**Elastic constant C33, minimum optical phonon frequency and minimum direct gap of crystals of space group P-4m2**

Let's look at 14 crystals of space group P-4m2. We use VASP with PBEsol to calculate their elastic constant C33, minimum optical phonon frequency and minimum direct gap, and the table sums them up.

```
crystal,C33 (GPa),min. optical phonon at Γ (cm⁻¹),minimum direct gap (eV)
Mg2SeS,64,97,2.707
Zn4Se3S,92,54,1.378
ZrTiCo2Sb2,290,108,1.138
BeHgS2,119,66,1.102
NaMgCuTe2,66,43,1.008
Zn2TeS,83,71,0.891
Al3CuAs2Te2,91,48,0.764
LiIn3P2Te2,53,35,0.692
Al2SbAs,92,73,0.619
Si5Ge3,142,91,0.504
NaLiHgTe2,47,31,0.326
AlGa3Sb2As2,92,48,0.309
Al2GaIn3Sb6,69,33,0.191
LiIn3Sb2Te2,39,33,0.184
```

Minimum optical phonon frequency and elastic constant C33 tend to move together here: a higher minimum optical phonon frequency usually comes with a higher elastic constant C33. Take Mg2SeS and AlGa3Sb2As2. The minimum optical phonon frequency of Mg2SeS is higher, 97 cm⁻¹ against 48 cm⁻¹, but its elastic constant C33, 64 GPa, is lower than that of AlGa3Sb2As2, 92 GPa. If we split the table, the 3 crystals that contain lithium average 33 cm⁻¹ in minimum optical phonon frequency, while the rest average 67 cm⁻¹. ZrTiCo2Sb2 has the highest minimum optical phonon frequency in the table, 108 cm⁻¹, and NaLiHgTe2 has the lowest, 31 cm⁻¹.